Calculated band gaps for crystals of space group Pm-3m that contain nitrogen

For 8 crystals of space group Pm-3m that contain nitrogen, band gaps were calculated with PBE using Elk. The results are tabulated below. The underlying structures come from a prior relaxation with PBEsol. The mean atomic mass is not a calculated result but follows from the formula.

| crystal | band gap (eV) | mean atomic mass (u) |
|---|---|---|
| In4CN3 | 0.000 | 64.2 |
| Cr3InN | 0.000 | 57.0 |
| Zr4CN3 | 0.000 | 52.4 |
| Ga3AlN4 | 0.905 | 36.5 |
| Al3InN4 | 2.005 | 31.5 |
| Ti4CN3 | 0.000 | 30.7 |
| YAl3N4 | 1.509 | 28.2 |
| GaAl3N4 | 1.883 | 25.8 |

Crystals with a higher mean atomic mass mostly have a smaller band gap. An exception: the mean atomic mass of Ga3AlN4 is higher than that of Ti4CN3 (36.5 u against 30.7 u), whereas its band gap is larger (0.905 eV against 0.000 eV). The mean band gap is 1.575 eV for the 4 crystals that contain aluminium and 0.000 eV for the remainder.

Band gaps calculated with PBE are usually smaller than measured ones.